Using PBEsol as implemented in GPAW, the density and volume per atom were calculated for 15 crystals that contain barium. The results are shown below. The mean atomic mass in the table is simply derived from the formula of each crystal. It is worth remembering that calculations like these do not show which of the crystals can be made. Some exist only on paper.

\begin{tabular}{lrrr}
\hline
crystal & density (g/cm³) & volume per atom (Å³) & mean atomic mass (u) \\
\hline
BaSrTi2O6 (Pmma) & 5.652 & 12.242 & 41.67 \\
BaB2H2 (P-3m1) & 4.843 & 11.038 & 32.19 \\
BaSeO3 (P2\_1/m) & 5.105 & 17.193 & 52.86 \\
BaZr3 (Fm-3m) & 6.792 & 25.120 & 102.75 \\
Ba2ZrNbO6 (P4/mmm) & 6.553 & 14.059 & 55.48 \\
BaHfAl2O6 (P4/mmm) & 7.404 & 10.447 & 46.58 \\
Ba2P (R-3m) & 3.511 & 48.186 & 101.88 \\
BaGa2Au3 (P-3m1) & 10.922 & 21.986 & 144.61 \\
BaCu2O2 (I4/mmm) & 7.350 & 13.393 & 59.28 \\
BaSn2PbO6 (P4/mmm) & 8.197 & 13.733 & 67.79 \\
BaSn3 (P6\_3/mmc) & 6.718 & 30.491 & 123.37 \\
BaIn2AgPd (I4mm) & 7.740 & 24.939 & 116.25 \\
BaCuSb (P6\_3/mmc) & 6.343 & 28.157 & 107.55 \\
BaSrTaSnO6 (P4/mmm) & 7.327 & 14.066 & 62.06 \\
BaNaRePbO6 (F-43m) & 7.864 & 13.720 & 64.97 \\
\hline
\end{tabular}

In this set, no crystal has a volume per atom above that of Ba2P (48.186 Å³), and none has one below that of BaHfAl2O6 (10.447 Å³). Crystals with a higher mean atomic mass mostly have a larger volume per atom as well. Not every pair follows this. Although BaGa2Au3 has a higher mean atomic mass than Ba2P (144.61 u against 101.88 u), its volume per atom is smaller (21.986 Å³ against 48.186 Å³). The trend also fails for BaNaRePbO6 and BaSeO3: BaNaRePbO6 has the higher mean atomic mass of the two (64.97 u against 52.86 u), but its volume per atom is smaller, 13.720 Å³ compared with 17.193 Å³ for BaSeO3. BaZr3 and Ba2P have nearly the same mean atomic mass (102.75 u and 101.88 u), but clearly different volumes per atom (25.120 Å³ and 48.186 Å³).